Calculated band gaps for 18 crystals that contain selenium. Method HSE06, program VASP. Structures relaxed beforehand with PBEsol. The mean atomic mass column comes from the formula, not from the calculations.

| crystal | band gap (eV) | mean atomic mass (u) |
|---|---|---|
| Li2AlGaTe2Se2 (P1) | 2.99 | 65.47 |
| ZnCu2GeSe4 (I-42m) | 0.83 | 72.62 |
| CsLiSe (P4/nmm) | 3.37 | 72.94 |
| La4SeSO4 (P2/m) | 3.77 | 73.07 |
| MgZnTeSe (R3m) | 1.51 | 74.06 |
| ZnBe2CdTe2Se2 (Cm) | 2.33 | 76.12 |
| Ga4Ag2As2Se3S (C2) | 0.90 | 76.12 |
| ZrZnCuAgSe4 (I-4) | 1.82 | 80.49 |
| Na2Ga2Te3Se (Fmm2) | 1.14 | 80.90 |
| Sn3Se2S2 (P-1) | 0.00 | 82.60 |
| MoSe2 (Pa-3) | 0.00 | 84.63 |
| AlGaAg2Te2Se2 (C2) | 1.62 | 90.70 |
| Ba2Ag2SeC (P-6m2) | 0.00 | 96.90 |
| ZrHf3Se8 (P-42m) | 1.15 | 104.87 |
| Sc2Sb2Te5Se (Cm) | 0.21 | 105.04 |
| WSe3 (P6/mmm) | 0.00 | 105.19 |
| Ga2Tl2Te2SeS (Pm) | 0.79 | 114.30 |
| Pb4TeSe3 (Pm-3m) | 0.62 | 149.16 |

ZnCu2GeSe4 and La4SeSO4: nearly equal mean atomic mass (72.62 u, 73.07 u), clearly different band gap (0.83 eV, 3.77 eV). In most rows a higher mean atomic mass goes with a smaller band gap. ZrZnCuAgSe4 and ZnCu2GeSe4 go against the trend. Mean atomic mass: 80.49 u and 72.62 u. Band gap: 1.82 eV and 0.83 eV, so the band gap of ZrZnCuAgSe4 is larger.